## Oxygen-doped crystals: density of states near the Fermi level, distance to the site's neighbours and change in volume per atom

Below are 9 oxygen-doped crystals with their density of states near the Fermi level, distance to the site's neighbours and change in volume per atom, all computed at the r2SCAN level using the unnamed plane-wave code.

\begin{tabular}{lrrrrr}
\hline
crystal & crystal structure & defect & DOS within 0.4 eV of the Fermi level (states/eV per atom) & mean distance to neighbours (Å) & change in volume (\%) \\
\hline
Ir3S8 & R-3 & O-doped, cell of 33 atoms & 0.2 & 2.2134 & -1.291 \\
Mn3N2 & I4/mmm & O-doped, cell of 40 atoms & 0.3 & 2.1283 & 0.625 \\
ZrH2 & I4/mmm & O-doped, cell of 48 atoms & 0.3 & 2.1798 & 1.329 \\
MoN & P6\_3mc & O-doped, cell of 32 atoms & 0.3 & 2.2324 & 0.121 \\
AlGa2PN2 & P3m1 & O-doped, cell of 36 atoms & 0.1 & 2.0813 & 1.219 \\
HfWN2 & P-6m2 & O-doped, cell of 36 atoms & 0.2 & 2.2702 & 0.109 \\
Nb4N5 & I4/m & O-doped, cell of 36 atoms & 0.2 & 2.2690 & 0.266 \\
Cu2GeS3 & Imm2 & O-doped, cell of 30 atoms & 0.1 & 2.5161 & -0.300 \\
HfTi4N5 & R-3m & O-doped, cell of 40 atoms & 0.4 & 2.2135 & 0.174 \\
\hline
\end{tabular}

Of all entries, O-doped ZrH2 has the largest change in volume per atom, at 1.329 %, and O-doped Ir3S8 the smallest, at -1.291 %. Broadly, a larger change in volume per atom goes with a smaller distance to the site's neighbours in this set. Despite a change in volume per atom of 0.266 %, larger than the -1.291 % of O-doped Ir3S8, O-doped Nb4N5 has a distance to the site's neighbours of 2.2690 Å, which is larger than the 2.2134 Å of O-doped Ir3S8.